Calculated distance to the site's neighbours, density of states near the Fermi level and change in volume per atom for point defects in crystals that contain gold

The table lists the distance to the site's neighbours, density of states near the Fermi level and change in volume per atom of 7 point defects in crystals that contain gold, calculated with LDA in the unnamed code.

```
crystal      crystal structure                      defect  mean distance to neighbours (Å)  DOS within 0.4 eV of the Fermi level (states/eV per atom)  change in volume (%)
Ni4AgAuSn4                  Pm                      25% As                           2.3949                                                      0.397                -3.198
La2Mn3AuSi4              P-4m2  Zn-doped, cell of 30 atoms                           2.4307                                                      0.821                 0.243
NiCu2Au                   P2/m                      25% Li                           2.5365                                                      0.588                -3.165
AuSb2                     Pa-3  Li-doped, cell of 24 atoms                           2.6857                                                      0.388                -1.191
In2Au             antifluorite  Li-doped, cell of 24 atoms                           2.7324                                                      0.314                -0.652
Cd2AgAu                Heusler                      25% Zn                           2.8142                                                      0.243                -0.421
Na2Au                   I4/mcm  Ag-doped, cell of 24 atoms                           3.3317                                                      0.284                -2.693
```

The density of states near the Fermi level mostly falls as the distance to the site's neighbours rises across the table. One exception is Zn-doped La2Mn3AuSi4. It has a larger distance to the site's neighbours than Ni4AgAuSn4 with 25% As, 2.4307 Å against 2.3949 Å, but a higher density of states near the Fermi level, 0.821 states/eV per atom against 0.397 states/eV per atom. Zn-doped La2Mn3AuSi4 has the highest density of states near the Fermi level in the table (0.821 states/eV per atom). The lowest belongs to Cd2AgAu with 25% Zn (0.243 states/eV per atom).